### Calculated bulk modulus, longitudinal speed of sound and formation energy for crystals that contain phosphorus

This memo covers 9 crystals that contain phosphorus. For each one the table gives the bulk modulus, longitudinal speed of sound and formation energy, calculated with PW91 in SIESTA 5.4.2.

```
crystal            bulk modulus (GPa)  longitudinal speed of sound (km/s)  formation energy (eV/atom)
In2SbP (R3m)                       45                               3.879                     -0.1359
GaBP2 (R3m)                       100                               7.399                     -0.1878
InP (zinc blende)                  59                               4.723                     -0.2469
AlIn2SbP2 (I-4m2)                  56                               4.621                     -0.2633
Al4As3P (Cm)                       72                               6.249                     -0.5878
Mg3P2 (P-3m1)                      60                               6.607                     -0.6878
KMgP (P4/nmm)                      31                               5.364                     -0.7454
Al3P2N (I-4m2)                    100                               8.272                     -0.7472
TaNbP2 (Imm2)                     196                               6.297                     -0.9907
```

I find the highest bulk modulus for TaNbP2, 196 GPa, and the lowest bulk modulus for KMgP, 31 GPa. Sorting the table by longitudinal speed of sound puts most crystals in a similar order by bulk modulus, so a higher longitudinal speed of sound usually means a higher bulk modulus. Not every crystal fits. Compared with AlIn2SbP2, KMgP has a higher longitudinal speed of sound (5.364 km/s versus 4.621 km/s) but a lower bulk modulus (31 GPa versus 56 GPa). Al4As3P and TaNbP2 differ little in longitudinal speed of sound (6.249 km/s versus 6.297 km/s) and clearly in bulk modulus (72 GPa versus 196 GPa).